# Crystals that contain silver: mean nearest-neighbour distance and minimum direct gap

This table gives the mean nearest-neighbour distance and minimum direct gap of 10 crystals that contain silver. The figures were calculated, using r2SCAN within VASP 6.6.1.

```
crystal    structure  mean nearest-neighbour distance (Å)  minimum direct gap (eV)
RhAgO2          R-3m                                2.189                    0.361
ZnAg2SnS4        I-4                                2.401                    0.955
AgCl       rock salt                                2.771                    3.523
Mg2GaAgS4     Pmn2_1                                2.353                    2.816
AgInTe2        I-42d                                2.801                    0.531
CsAgO         I4/mmm                                2.365                    1.825
Ag3SBr          Fmm2                                2.544                    1.466
InTlAg2S4        I-4                                2.511                    0.227
ZnAgF3          Pnma                                2.107                    1.995
ScAgO2          R-3m                                2.086                    3.230
```

The largest mean nearest-neighbour distance in the table belongs to AgInTe2, at 2.801 Å, and the smallest to ScAgO2, at 2.086 Å. Across the table, the minimum direct gap does not follow the mean nearest-neighbour distance in any clear way.

A word of caution: calculations like these cannot establish that every crystal listed can be made, and some exist only on paper.